We use PySCF to calculate, with LDA, the minimum direct gaps of 17 crystals of two elements. The table collects the results. All structures here are relaxed beforehand with r2SCAN+rVV10. The column of mean atomic mass needs no calculation. We read it off the formula.

```
crystal    structure  mean atomic mass (u)  minimum direct gap (eV)
BN       zinc blende                    12                    8.706
BN          wurtzite                    12                    8.230
GeH4      P2_12_12_1                    15                    6.946
BN               R3m                    12                    4.558
BN              Fmm2                    12                    4.385
BN             P-6m2                    12                    4.278
BS              R-3m                    21                    3.013
PbBr2           P3m1                   122                    2.354
SnO           Pmn2_1                    67                    2.040
HfS2       CdI2 type                    81                    1.817
GeO           P4/nmm                    44                    1.666
SnS2       CdI2 type                    61                    1.594
GeH4            C2/c                    15                    1.245
MoTe2       P6_3/mmc                   117                    0.994
PbS             Cmcm                   120                    0.918
InS             R-3m                    73                    0.508
SnS           P4/nmm                    75                    0.418
```

Crystals with a larger minimum direct gap mostly have a lower mean atomic mass. The tendency fails for PbBr2 against GeH4 (C2/c): the minimum direct gap of PbBr2 is larger (2.354 eV versus 1.245 eV), and still its mean atomic mass is higher (122 u versus 15 u).

BN (zinc blende) has the largest minimum direct gap in the table, 8.706 eV, and SnS has the smallest minimum direct gap, 0.418 eV. The 5 crystals that contain nitrogen have a mean minimum direct gap of 6.031 eV, while the others average 1.959 eV.